**Calculated formation energy, mean nearest-neighbour distance and net spin moment per atom for crystals that contain tantalum**

Using SIESTA with LDA, the formation energy, mean nearest-neighbour distance and net spin moment per atom were calculated for 8 crystals that contain tantalum. The table shows the results.

```
crystal    structure  formation energy (eV/atom)  mean nearest-neighbour distance (Å)  net moment per atom (μB)
TaReS4         P-6m2                     -0.9620                                2.408                      0.00
TiTaO4          Cmmm                     -3.4222                                1.974                      0.00
Ba2TaRuO6      Fm-3m                     -2.9899                                2.152                      0.05
TaAlCoRu        Pmmm                     -0.4769                                2.574                      0.08
TaCoNiRu        Pmmm                     -0.2978                                2.584                      0.12
TaCoAgRu        Pmmm                      0.0413                                2.623                      0.16
TaVO4           Cmmm                     -3.0974                                1.963                      0.31
TaMoO4        P2_1/c                     -2.6321                                2.001                      0.40
```

For these crystals, the net spin moment per atom does not follow the formation energy in any clear way.